Computed mean nearest-neighbour distance, density of states near the Fermi level and elastic constant C12, crystals that contain sodium

The table below gives calculated mean nearest-neighbour distance, density of states near the Fermi level and elastic constant C12 for 8 crystals that contain sodium, obtained with AM05 as implemented in SIESTA.

| crystal | mean nearest-neighbour distance (Å) | DOS within 0.2 eV of the Fermi level (states/eV per atom) | C12 (GPa) |
|---|---|---|---|
| NaPb3 (Cu3Au type) | 3.4596 | 0.511 | 28 |
| NaIn2 (P6/mmm) | 3.1094 | 0.452 | 23 |
| NaCd (CsCl type) | 3.1884 | 0.423 | 23 |
| NaZn (CsCl type) | 3.0542 | 0.419 | 29 |
| NaCd3 (Cu3Au type) | 3.1415 | 0.354 | 33 |
| NaAg (CsCl type) | 3.0492 | 0.280 | 29 |
| NaAg2 (P6/mmm) | 2.8049 | 0.263 | 51 |
| NaAu2 (P6/mmm) | 2.7917 | 0.239 | 85 |

There is a broad tendency for a higher elastic constant C12 to go with a lower density of states near the Fermi level. The trend does not hold for NaPb3 and NaCd. Although NaPb3 has the higher elastic constant C12 of the two (28 GPa versus 23 GPa), its density of states near the Fermi level of 0.511 states/eV per atom is higher than that of NaCd (0.423 states/eV per atom).